Results for films with (0001) faces: density of states near the Fermi level and work function

For 7 films with (0001) faces, the density of states near the Fermi level and work function were calculated in SIESTA 5.4.2 at the WC level and are listed in the table. All calculations start from structures relaxed with PBE.

```json
[
  {"crystal": "V2O3(0001)", "crystal structure": "R-3c", "film": "4.8 Å", "DOS within 0.2 eV of the Fermi level (states/eV per atom)": 0.645, "work function (eV)": 2.742},
  {"crystal": "NbC(0001)", "crystal structure": "–", "film": "9 Å, Nb at the surface", "DOS within 0.2 eV of the Fermi level (states/eV per atom)": 0.413, "work function (eV)": 3.390},
  {"crystal": "TaNbC2(0001)", "crystal structure": "–", "film": "9 Å, Ta at the surface", "DOS within 0.2 eV of the Fermi level (states/eV per atom)": 0.381, "work function (eV)": 3.459},
  {"crystal": "NbInC2(0001)", "crystal structure": "–", "film": "9 Å, In at the surface", "DOS within 0.2 eV of the Fermi level (states/eV per atom)": 0.183, "work function (eV)": 3.627},
  {"crystal": "Cu3Sn(0001)", "crystal structure": "P6_3/mmc", "film": "8.6 Å", "DOS within 0.2 eV of the Fermi level (states/eV per atom)": 0.274, "work function (eV)": 4.485},
  {"crystal": "NbAlC2(0001)", "crystal structure": "–", "film": "9 Å, Al at the surface", "DOS within 0.2 eV of the Fermi level (states/eV per atom)": 0.272, "work function (eV)": 4.957},
  {"crystal": "Pt2Rh(0001)", "crystal structure": "CdI2 type", "film": "13.6 Å", "DOS within 0.2 eV of the Fermi level (states/eV per atom)": 2.053, "work function (eV)": 5.620}
]
```

In this set, the work function does not follow the density of states near the Fermi level in any clear way. Averaged over the 4 crystals that contain niobium, the density of states near the Fermi level is 0.312 states/eV per atom. For the rest it is 0.991 states/eV per atom.